SIESTA calculations with optB88-vdW gave the density, band gap and mean nearest-neighbour distance of the 7 crystals of space group Cmcm in the table. Unlike the other columns, the mean atomic mass is fixed by the formula alone.

| crystal | density (g/cm³) | band gap (eV) | mean nearest-neighbour distance (Å) | mean atomic mass (u) |
|---|---|---|---|---|
| AuPd2 | 13.94 | 0.000 | 2.829 | 137 |
| CaIrO3 | 8.06 | 0.000 | 2.087 | 56 |
| PbSe | 7.86 | 0.892 | 2.893 | 143 |
| Ti3N2O3 | 3.92 | 1.508 | 1.970 | 27 |
| MgHgHF3 | 5.98 | 3.118 | 1.847 | 47 |
| MgCdHF3 | 4.27 | 4.346 | 1.905 | 32 |
| MgZnHF3 | 3.73 | 5.224 | 1.858 | 25 |

No crystal in the table exceeds AuPd2 in density (13.94 g/cm³), and none falls below MgZnHF3 (3.73 g/cm³). Crystals with a higher mean atomic mass tend to have a higher density. An exception: PbSe has a higher mean atomic mass than AuPd2 (143 u against 137 u), yet its density is lower (7.86 g/cm³ against 13.94 g/cm³). Volume per atom: 30.23 Å³ for PbSe, 16.27 Å³ for AuPd2. This difference is why PbSe is the less dense crystal, although its atoms are heavier. Averaged over the 3 crystals that contain fluorine, the density is 4.66 g/cm³, against 8.45 g/cm³ for the rest. The series MgZnHF3 3.73 g/cm³, MgCdHF3 4.27 g/cm³, MgHgHF3 5.98 g/cm³ shows the density increasing steadily as the changing element moves down its group.